For 7 crystals of three elements, the table gives the degree of spin polarisation near the Fermi level and mean nearest-neighbour distance as calculated with PBEsol in VASP. We obtain the mean atomic mass from the formula alone, not from the calculations.

```
crystal            mean atomic mass (u)  degree of spin polarisation (%)  mean nearest-neighbour distance (Å)
SmFe2Pb2 (I4/mmm)                 135.3                             71.7                                 2.77
CoNiPt2 (I-4m2)                   126.9                             52.4                                 2.61
MnAl2Ru (P4/mmm)                   52.5                             49.7                                 2.55
PdRuGe (P4/nmm)                    93.4                              0.4                                 2.46
GdCoNi4 (Cmmm)                     75.2                             53.1                                 2.45
Co6NiAg (P-6m2)                    65.0                             64.5                                 2.45
LaFe3O6 (P3m1)                     40.2                              0.8                                 2.00
```

The mean nearest-neighbour distance ranges from 2.00 Å for LaFe3O6 to 2.77 Å for SmFe2Pb2. Crystals with a larger mean nearest-neighbour distance mostly have a higher mean atomic mass as well. Compare MnAl2Ru and GdCoNi4. The mean nearest-neighbour distance of MnAl2Ru is larger, 2.55 Å against 2.45 Å, but its mean atomic mass is lower: 52.5 u against 75.2 u.